## Computed density of states near the Fermi level and mean nearest-neighbour distance for films with (001) faces that contain indium

Here we look at 7 films with (001) faces that contain indium. For each one, the density of states near the Fermi level and mean nearest-neighbour distance were computed with PBEsol, using VASP, and the results are collected in the table.

```
crystal	crystal structure	film	DOS within 0.2 eV of the Fermi level (states/eV per atom)	mean nearest-neighbour distance (Å)
Ta3In(001)	–	13 Å, In at the surface	0.74	2.8295
InP(001)	rock salt	13.7 Å	0.53	2.6981
In2Sn(001)	–	7 Å, In at the surface	0.48	3.2431
AlInCu3(001)	–	8 Å, In at the surface	0.42	2.4498
InCu2Au2Sn(001)	–	13 Å, In at the surface	0.40	2.6833
Ta4InTe4Se4(001)	F-43m	11.0 Å	0.37	2.6038
Li2TiInO4(001)	–	8 Å, In at the surface	0.23	1.9782
```

Start by finding the ends of the range. Ta3In(001) has the highest density of states near the Fermi level in the table, 0.74 states/eV per atom, and Li2TiInO4(001) has the lowest density of states near the Fermi level, 0.23 states/eV per atom. In this table, mean nearest-neighbour distance and density of states near the Fermi level tend to move in the same direction, with a larger mean nearest-neighbour distance in most cases pairing with a higher density of states near the Fermi level. In2Sn(001) and Ta3In(001) run against this tendency. In2Sn(001) has the larger mean nearest-neighbour distance of the two (3.2431 Å and 2.8295 Å), while its density of states near the Fermi level is lower (0.48 states/eV per atom and 0.74 states/eV per atom).